## Formation energy and bulk modulus computed for crystals that contain gallium

For 14 crystals that contain gallium, the formation energy and bulk modulus were calculated with LDA in VASP and are given in the table.

```
crystal             formation energy (eV/atom)  bulk modulus (GPa)
Sc2Al3GaN6 (P3m1)                        -1.58               251.2
Ga3InSb4 (P-43m)                         -0.10                52.8
ScAl4GaN6 (P3m1)                         -1.57               196.2
Ga3InSbP3 (R3m)                          -0.23                73.6
Ga2InAs2P (P3m1)                         -0.26                71.1
AlGaIn2O6 (R3)                           -2.34               210.6
Mg2GaAgTe4 (I-42m)                       -0.51                45.5
GaIn2Sb3 (I-4m2)                         -0.09                49.0
YScGaN3 (P3m1)                           -1.51               208.7
GaB2PN2 (I-4m2)                          -0.53               225.4
VGaO4 (Cmcm)                             -2.46               109.4
GaAs (Pa-3)                              -0.20                72.5
Al2GaInO6 (Cm)                           -2.67               148.7
GaIn2As3 (Imm2)                          -0.23                64.0
```

The highest bulk modulus in the table is found for Sc2Al3GaN6 (251.2 GPa), the lowest for Mg2GaAgTe4 (45.5 GPa). A tendency is seen for the formation energy to be lower in crystals whose bulk modulus is higher. An exception is GaB2PN2: its bulk modulus is higher than that of VGaO4 (225.4 GPa against 109.4 GPa), yet its formation energy is higher (-0.53 eV/atom against -2.46 eV/atom). A further exception is found for GaAs and Mg2GaAgTe4: the bulk modulus of GaAs is higher (72.5 GPa against 45.5 GPa), yet its formation energy is higher than that of Mg2GaAgTe4 (-0.20 eV/atom against -0.51 eV/atom). A mean bulk modulus of 220.4 GPa is found for the 4 crystals that contain nitrogen, compared with 89.7 GPa for the rest.